### Electron affinity, band gap and ionisation energy in a set of films that contain hafnium

The table below lists the electron affinity, band gap and ionisation energy of 10 films that contain hafnium, all of which were calculated with PBE in Quantum ESPRESSO 7.5. All calculations were done on structures that had previously been relaxed with PBEsol.

| crystal | crystal structure | film | electron affinity (eV) | band gap (eV) | ionisation energy (eV) |
|---|---|---|---|---|---|
| HfSiC2(11-20) | R3m | 8.2 Å | 2.982 | 0.782 | 3.76 |
| HfWO4(100) | P2_1 | 9.8 Å | 4.124 | 0.358 | 4.48 |
| Hf2SeO3(100) | – | 10 Å, Se at the surface | 4.755 | 0.854 | 5.61 |
| ZrHfO4(010) | P2_1/m | 7.1 Å | 2.199 | 3.579 | 5.78 |
| ZrHfS4(010) | P2_1/c | 12.5 Å | 5.441 | 0.995 | 6.44 |
| HfO2(100) | – | 10 Å, O at the surface | 2.850 | 4.285 | 7.13 |
| HfSnO4(010) | Cmmm | 13.6 Å | 5.450 | 1.865 | 7.31 |
| HfTiO4(010) | P2_1/m | 7.7 Å | 3.507 | 3.909 | 7.42 |
| HfSiO4(100) | P4/nbm | 10.1 Å | 3.335 | 4.142 | 7.48 |
| HfGeO4(100) | Cmmm | 13.1 Å | 6.574 | 1.311 | 7.89 |

The ionisation energy and the band gap appear to be linked, since a higher ionisation energy generally comes with a larger band gap in this set. Not all crystals fit this pattern, as the case of HfGeO4(100) and HfO2(100) shows: the ionisation energy of HfGeO4(100) is higher (7.89 eV against 7.13 eV), while its band gap is smaller (1.311 eV against 4.285 eV). Although the ionisation energy of HfSnO4(010) (7.31 eV) is almost equal to that of HfTiO4(010) (7.42 eV), the two crystals differ clearly in band gap, with 1.865 eV and 3.909 eV. Of all the crystals in the table, HfO2(100) has the largest band gap at 4.285 eV, while HfWO4(100) has the smallest band gap at 0.358 eV.